**Volume per atom, band gap and density of crystals of space group R-3c from calculation**

This table holds calculated values, not measured ones: the volume per atom, band gap and density of 10 crystals of space group R-3c, obtained with LDA in SIESTA. Unlike the other columns, the mean atomic mass follows from the formula alone. The band gaps here come from LDA, which usually gives values below the measured ones.

| crystal | mean atomic mass (u) | volume per atom (Å³) | band gap (eV) | density (g/cm³) |
|---|---|---|---|---|
| Al2O3 | 20.4 | 8.34 | 6.39 | 4.06 |
| AlH3 | 7.5 | 7.81 | 2.13 | 1.59 |
| In2S3 | 65.2 | 21.72 | 0.37 | 4.98 |
| Zr3O | 72.4 | 17.10 | 0.00 | 7.03 |
| InFeO3 | 43.7 | 9.85 | 0.00 | 7.37 |
| LiWO3 | 47.8 | 10.19 | 0.00 | 7.78 |
| Al5Mo | 38.5 | 14.85 | 0.00 | 4.30 |
| Li2I3 | 78.9 | 27.50 | 0.00 | 4.77 |
| AlInSe3 | 75.7 | 22.34 | 0.00 | 5.63 |
| TaAl5 | 52.6 | 15.57 | 0.00 | 5.61 |

Of all the crystals here, Li2I3 has the largest volume per atom (27.50 Å³), while AlH3 has the smallest (7.81 Å³). As a tendency, the volume per atom and the mean atomic mass rise together in this table.

Compare In2S3 with Zr3O. Although In2S3 has the larger volume per atom, 21.72 Å³ against 17.10 Å³, its mean atomic mass of 65.2 u is lower than that of Zr3O, 72.4 u. Averaged over the 4 crystals that contain oxygen, the volume per atom is 11.37 Å³, compared with 18.30 Å³ for the remaining crystals.